**Computed minimum direct gaps of crystals that contain oxygen**

The table lists 18 crystals that contain oxygen together with their minimum direct gaps, calculated with B3LYP in VASP 6.6.1. The structures used here are those obtained earlier by relaxation with PBEsol. The mean atomic mass is determined by the formula alone and requires no calculation.

| crystal | structure | mean atomic mass (u) | minimum direct gap (eV) |
|---|---|---|---|
| ScCuW2O8 | C2/c | 50.3 | 2.324 |
| TlTcO4 | I4_1/a | 60.9 | 3.474 |
| CuCNO | R3m | 26.4 | 4.326 |
| Y2ScAlO6 | R3 | 34.6 | 6.789 |
| Ba2TiPbO6 | P4mm | 62.6 | 3.277 |
| Ba2TiSnO6 | Amm2 | 53.7 | 4.553 |
| NaTcO4 | I4_1/a | 30.7 | 4.579 |
| HfO2 | P4_2/nmc | 70.2 | 6.742 |
| Ba2TiSnO6 | P4mm | 53.7 | 4.964 |
| MoTeO6 | P2_1/m | 39.9 | 1.359 |
| Zr2HfO6 | C2 | 50.8 | 6.380 |
| Ba3HfSn2O9 | Cmmm | 64.8 | 4.435 |
| HfTiPb2O6 | Amm2 | 73.7 | 3.907 |
| Ca2ZrSnO6 | Fm-3m | 38.6 | 5.800 |
| GeO2 | rutile | 34.9 | 3.807 |
| RbCdH2I3O | Cc | 74.6 | 4.047 |
| BaTi2SnO6 | Amm2 | 44.8 | 2.703 |
| ZrTiO4 | Cmmm | 33.8 | 4.070 |

The mean atomic mass gives no reliable indication of the minimum direct gap in this set. With respect to the minimum direct gap, the extremes are Y2ScAlO6 at 6.789 eV and MoTeO6 at 1.359 eV.

Whether each of these crystals can be synthesized is not decided by such calculations, and some are known only as computed structures.